A table of volume per atom and density for crystals with the fcc structure

We calculated the volume per atom and density of 20 crystals with the fcc structure with LDA, using VASP, and collected the results in the table.

```
crystal,volume per atom (Å³),density (g/cm³)
Be,7.53,2.0
C,6.87,2.9
S,14.65,3.6
P,13.92,3.7
Ti,16.01,5.0
Br,22.96,5.8
Ge,18.15,6.6
As,18.20,6.8
La,31.88,7.2
Cr,11.15,7.7
Sb,25.77,7.8
Te,26.45,8.0
Co,9.57,10.2
Mo,15.31,10.4
Ag,16.03,11.2
Tc,13.86,11.6
Pb,29.12,11.8
Ru,13.19,12.7
Re,14.43,21.4
Ir,13.82,23.1
```

The largest volume per atom in the table belongs to La (31.88 Å³), the smallest to C (6.87 Å³). Knowing the volume per atom of a crystal here tells you little about its density. In g/cm³, density is 1.6605 times the mean atomic mass in u divided by the volume per atom in Å³. For P the volume per atom is 13.92 Å³ and the density 3.7 g/cm³. For Ir these are 13.82 Å³ and 23.1 g/cm³: nearly the same volume per atom, clearly different density.